### Results for point defects in crystals that contain silicon: distance to the site's neighbours and change in volume per atom

The table below lists the distance to the site's neighbours and change in volume per atom of 11 point defects in crystals that contain silicon, all of which were calculated with r2SCAN+rVV10 in the unnamed code.

| crystal | crystal structure | defect | mean distance to neighbours (Å) | change in volume (%) |
|---|---|---|---|---|
| Cu2SiS3 | Cc | In-doped, cell of 36 atoms | 2.4505 | 2.41 |
| Mo5Si3 | I4/mcm | 10% V | 2.4935 | -1.27 |
| Si6Ge3Sn | Imm2 | As-doped, cell of 30 atoms | 2.4528 | 0.15 |
| CoSi2 | fluorite | Pt-doped, cell of 24 atoms | 2.4495 | 2.94 |
| SiSnTe | P4/nmm | Se-doped, cell of 24 atoms | 2.8505 | -1.18 |
| Si7C | C2/m | B-doped, cell of 32 atoms | 2.0779 | 0.73 |
| Y2Si2O7 | C2/m | B-doped, cell of 33 atoms | 1.4863 | -1.66 |
| Si2Ge3Sn | P3m1 | 5.56% B | 2.1671 | -1.62 |
| Si2Ge3SnN8 | Pm | O-doped, cell of 28 atoms | 1.9142 | 1.74 |
| Si5GeN8 | Pm | S-doped, cell of 42 atoms | 2.1461 | 2.51 |
| TiMoSi | Ima2 | 25% Ta | 2.9523 | 1.44 |

Of all the entries, Pt-doped CoSi2 shows the largest change in volume per atom, namely 2.94 %, and B-doped Y2Si2O7 the smallest, namely -1.66 %. Knowing the change in volume per atom of a crystal in this table tells us little about its distance to the site's neighbours.